Calculated values of Fermi velocities for 6 crystals that contain aluminium follow. Method: SCAN. Program: GPAW 26.7.0. The crystal structures were relaxed beforehand with PBEsol. Mean atomic mass is derived from composition and is not a calculated result.

```
crystal,structure,mean Fermi velocity (×10⁵ m/s),mean atomic mass (u)
AlCuIr,half-Heusler,4.877,94.25
MnAlFeAu,F-43m,4.903,83.68
MnAlFePt,F-43m,1.760,83.21
AlCuAg,half-Heusler,11.942,66.13
AlAs,rock salt,7.643,50.95
TiNbAl2,Heusler,3.801,48.68
```

Of these crystals, AlCuAg has the highest Fermi velocity, at 11.942 ×10⁵ m/s, and MnAlFePt the lowest Fermi velocity, at 1.760 ×10⁵ m/s. The mean atomic mass and the Fermi velocity show no clear relation in this table.